We calculated the estimated Vickers hardness and Poisson's ratio of 13 crystals that contain gallium with PET-OMat-S in UPET 0.3.1. The table reports the results.

```
crystal,estimated Vickers hardness (GPa),Poisson's ratio
Ga2BP3 (I-4m2),10,0.2349
Ga4AsP3 (Cm),7,0.2353
Al3Ga4N7 (R3m),17,0.2353
AlGa5As6 (R3),6,0.2360
AlGa3SbAs2P (Cm),6,0.2398
Ga2B2SbP3 (Fmm2),9,0.2486
Al5GaSb3As2P (Pm),5,0.2517
Al5Ga2InAs2P6 (P1),6,0.2601
AlGaIn8As8P2 (Pm),4,0.2699
GaIn2Sb2As (Pmn2_1),3,0.2709
GaIn2As2P (P3m1),4,0.2723
GaIn2Sb3 (P3m1),3,0.2857
GaInAsN (P3m1),5,0.3059
```

On the whole, the crystals with the higher Poisson's ratio are those with the lower estimated Vickers hardness. One exception is GaInAsN. Its Poisson's ratio of 0.3059 exceeds the 0.2709 of GaIn2Sb2As, but its estimated Vickers hardness (5 GPa) is higher than that of GaIn2Sb2As (3 GPa).

For the 6 crystals that contain indium, the mean Poisson's ratio is 0.2775. It is 0.2402 for all other crystals. Ga2BP3 and Al3Ga4N7 have nearly the same Poisson's ratio, 0.2349 and 0.2353. Their estimated Vickers hardnesses differ clearly, at 10 GPa and 17 GPa. Whether each of these crystals can actually be made is not settled by such calculations. Some are known only on paper.